**Calculated lattice parameter a, Young's modulus and Poisson's ratio of crystals of space group P2 that contain oxygen**

Here 10 crystals of space group P2 that contain oxygen are set side by side by their lattice parameter a, Young's modulus and Poisson's ratio. Every value was computed with PET-OMAD-S using UPET.

| crystal | a (Å) | Young's modulus (GPa) | Poisson's ratio |
|---|---|---|---|
| CdHgW2O8 | 5.0848 | 76.1 | 0.3932 |
| CaZnW2O8 | 4.9063 | 80.5 | 0.3827 |
| ZnCdW2O8 | 4.8399 | 107.3 | 0.3647 |
| YScTa2O8 | 4.9581 | 122.9 | 0.3351 |
| MgZnW2O8 | 4.6890 | 151.0 | 0.3286 |
| LiAlW2O8 | 4.5404 | 166.6 | 0.3043 |
| TaVAl2O8 | 4.4381 | 225.1 | 0.3255 |
| TaAl2BiO8 | 4.5968 | 225.3 | 0.2965 |
| TaAl2SbO8 | 4.5276 | 268.6 | 0.2833 |
| TaAl2PO8 | 4.3688 | 290.8 | 0.2949 |

The largest lattice parameter a in the table belongs to CdHgW2O8, at 5.0848 Å, while TaAl2PO8 sits at the other end with 4.3688 Å. There is a general trend linking the two properties. Crystals whose lattice parameter a is larger mostly have a Young's modulus that is lower. YScTa2O8 and CaZnW2O8 go against the tendency: YScTa2O8 has the larger lattice parameter a of the two (4.9581 Å against 4.9063 Å), while its Young's modulus is higher (122.9 GPa against 80.5 GPa). Although LiAlW2O8 and TaAl2SbO8 share almost the same lattice parameter a, namely 4.5404 Å and 4.5276 Å, they differ markedly in Young's modulus, with 166.6 GPa and 268.6 GPa. Among the 5 entries that contain aluminium, the mean lattice parameter a is 4.4943 Å, while for the others it is 4.8956 Å.